The table below lists formation energy and volume per atom for 14 crystals that contain sulfur, all calculated with PBE+D3(BJ) in VASP.

| crystal | structure | formation energy (eV/atom) | volume per atom (Å³) |
|---|---|---|---|
| HfTiS4 | P2/m | -1.5339 | 19.8 |
| HfTi2SeS5 | P3m1 | -1.4407 | 19.7 |
| ZrHfTe2SeS | Pm | -1.1731 | 25.8 |
| Hf2SnSe3S3 | Cm | -1.1086 | 23.5 |
| TaMo2SeS5 | Cm | -1.0077 | 17.9 |
| ZrSnSe2S2 | Pm | -0.9128 | 24.0 |
| Ta2Se3S | Pm | -0.8967 | 20.7 |
| Mo4Se3S5 | Cm | -0.8803 | 18.2 |
| W2SeS3 | P2/m | -0.8465 | 18.0 |
| ReWMo2S8 | Pm | -0.8331 | 17.1 |
| Re2Mo2SeS7 | P3m1 | -0.6574 | 17.3 |
| TaReSn2S8 | Pmm2 | -0.4669 | 20.4 |
| InTlS3 | R3m | -0.3836 | 22.5 |
| InAuSeS | Pmm2 | -0.1176 | 22.4 |

We see no clear connection between formation energy and volume per atom for these crystals.